The table lists the change in volume per atom, distance to the site's neighbours and substitution energy of 6 nitrogen-doped crystals that contain sulfur, calculated with r2SCAN+rVV10 in the unnamed plane-wave code.

```
crystal    crystal structure                                                               defect  change in volume (%)  mean distance to neighbours (Å)  substitution energy (eV)
W2Mo2TeS7               P3m1                                            N-doped, cell of 36 atoms                  −1.1                            2.007                       2.0
SnS2               CdI2 type  N-doped, +1.6% biaxial strain in the (0001) plane, cell of 27 atoms                  −0.7                            2.225                       3.0
Pd2Te2SeS               P3m1                                            N-doped, cell of 36 atoms                  −1.9                            2.183                       3.8
AgSbS                   Pnma                                            N-doped, cell of 24 atoms                  −3.9                            2.134                       2.8
HfS2               CdI2 type                                            N-doped, cell of 27 atoms                  −2.7                            2.042                       1.8
Mo2TeSeS2               P3m1                                            N-doped, cell of 36 atoms                  −0.9                            1.988                       1.4
```

N-doped Pd2Te2SeS has the highest substitution energy in the table, 3.8 eV, and N-doped Mo2TeSeS2 the lowest, 1.4 eV. On the whole, the substitution energy is higher where the distance to the site's neighbours is larger. Against this tendency, N-doped SnS2 has a larger distance to the site's neighbours than N-doped Pd2Te2SeS (2.225 Å against 2.183 Å) and still a lower substitution energy (3.0 eV against 3.8 eV).

Here the defects are treated as neutral, with their energies given for exchange of atoms with the pure elements.